## Films with (11-20) faces: calculated mean nearest-neighbour distance and surface energy

Using PET-OMAD-S calculations run in UPET 0.3.1, the mean nearest-neighbour distance and surface energy were determined for 8 films with (11-20) faces. The results are shown below.

```
crystal           crystal structure   film  mean nearest-neighbour distance (Å)  surface energy (J/m²)
GaInSb2(11-20)                 P3m1  6.8 Å                               2.6783                    0.4
SrZnCdAs2(11-20)               P3m1  4.3 Å                               2.6211                    0.6
ScTaC2(11-20)                  R-3m  4.8 Å                               2.1576                    3.6
Si5C(11-20)                    P3m1  7.2 Å                               2.1066                    1.0
Ta2N(11-20)                   P-31m  7.9 Å                               2.0963                    3.1
Si2GeC(11-20)                  P3m1  7.0 Å                               2.0533                    0.6
MgSnN2(11-20)                  P3m1  5.1 Å                               2.0044                    1.5
B2PN(11-20)                    P3m1  7.2 Å                               1.6257                    0.3
```

Neither a rising nor a falling tendency of the mean nearest-neighbour distance with the surface energy can be made out in these data. Of the crystals listed, GaInSb2(11-20) has the largest mean nearest-neighbour distance (2.6783 Å), while the smallest mean nearest-neighbour distance belongs to B2PN(11-20) (1.6257 Å).